The table holds lattice parameters a for 10 crystals of space group P3m1. The values come from PBE+D3 calculations run in GPAW. The formula alone determines the mean atomic mass given in the table.

```
crystal     a (Å)  mean atomic mass (u)
MgCd2Te3     4.59                   105
Ga4PN3       3.38                    44
Al4PN3       3.28                    23
Zn3CdSe2S2   3.96                    66
In4PN3       3.68                    67
MgZnBiI      4.80                   106
CdIBr        4.15                   106
GaCuS2       3.77                    49
AlGaInSb3    4.44                    96
MgZnAsI      4.39                    73
```

Where the lattice parameter a is larger, the mean atomic mass is mostly higher too. An exception: AlGaInSb3, with lattice parameter a 4.44 Å, has a mean atomic mass of 96 u, while CdIBr, with lattice parameter a 4.15 Å, has 106 u. So AlGaInSb3 has the larger lattice parameter a, but its mean atomic mass is lower. Of all entries, MgZnBiI has the largest lattice parameter a, at 4.80 Å, and Al4PN3 the smallest, at 3.28 Å. Replacing one element by the next one down its group raises the lattice parameter a each time: Al4PN3 3.28 Å, Ga4PN3 3.38 Å, In4PN3 3.68 Å.